# Calculated Debye temperature, formation energy, bulk modulus and minimum optical phonon frequency across crystals that contain carbon

Calculations with MACE-MPA-0 in MACE supplied the Debye temperature, formation energy, bulk modulus and minimum optical phonon frequency shown here for 14 crystals that contain carbon.

```
crystal	structure	elastic Debye temperature (K)	formation energy (eV/atom)	bulk modulus (GPa)	min. optical phonon at Γ (cm⁻¹)
Ta2Mo2CN	I-4m2	348	-0.39	222.85	82
V4CN3	Cmmm	666	-0.91	293.85	21
Nb2V2CN3	Imm2	601	-0.73	309.23	154
HfNbSiC	R3m	373	-0.62	159.74	123
Hf3C2N	P-3m1	548	-1.35	273.07	91
TaVWC3	Imm2	549	-0.33	333.53	79
Ta6WC7	C2/m	552	-0.53	387.36	42
NbCrW2C4	Pmm2	553	-0.05	349.73	133
Ta2Nb4C3	C2/m	432	-0.56	251.75	114
HfWSnC	R3m	294	-0.34	151.62	72
Ti2AsC	R-3m	527	-0.87	165.52	171
V3C2	Pnma	722	-0.46	319.93	113
Ti2Mo2CN	I-4m2	502	-0.57	162.18	100
W6C5	C2/m	369	0.11	185.00	66
```

Ta6WC7 has the highest bulk modulus in the table, at 387.36 GPa, and HfWSnC the lowest, at 151.62 GPa. As a rule, though not always, the entries with a higher bulk modulus also show a higher Debye temperature.

Consider Ta2Mo2CN and Ti2Mo2CN. Although the bulk modulus of Ta2Mo2CN is higher (222.85 GPa against 162.18 GPa), its Debye temperature is lower: 348 K against 502 K. Mean bulk modulus: 314.13 GPa for the 4 crystals that contain vanadium, 230.88 GPa for the others.